### Table of minimum direct gap, ionisation energy and electron affinity for films with (110) faces

Calculations with LAK in VASP yield the minimum direct gap, ionisation energy and electron affinity for 8 films with (110) faces. These values make up the table. The calculations start from structures relaxed with another method, r2SCAN.

```
crystal       crystal structure    film  minimum direct gap (eV)  ionisation energy (eV)  electron affinity (eV)
Nb2O5(110)                 C2/m   7.3 Å                    3.584                     7.1                     3.9
TiO2(110)              I4_1/amd   5.3 Å                    3.358                     7.6                     4.2
HfSnO4(110)              I4_1md   4.8 Å                    2.968                     8.2                     5.2
HgS(110)            zinc blende   4.2 Å                    1.512                     5.8                     4.3
SrSe(110)             rock salt   6.6 Å                    1.473                     4.0                     2.5
SnPbTe2(110)             P4/mmm   6.4 Å                    0.960                     4.1                     3.2
InSb(110)           zinc blende  13.8 Å                    0.879                     4.7                     3.8
ZnO(110)              rock salt   9.1 Å                    0.542                     5.4                     4.8
```

Crystals with a higher ionisation energy tend to have a larger electron affinity as well. Compare Nb2O5(110) with ZnO(110). The ionisation energy is 7.1 eV for Nb2O5(110) and 5.4 eV for ZnO(110). The electron affinity, however, is 3.9 eV for Nb2O5(110) and 4.8 eV for ZnO(110), so it is smaller for Nb2O5(110). Among these crystals, HfSnO4(110) reaches the largest electron affinity. The crystal with the smallest electron affinity is SrSe(110).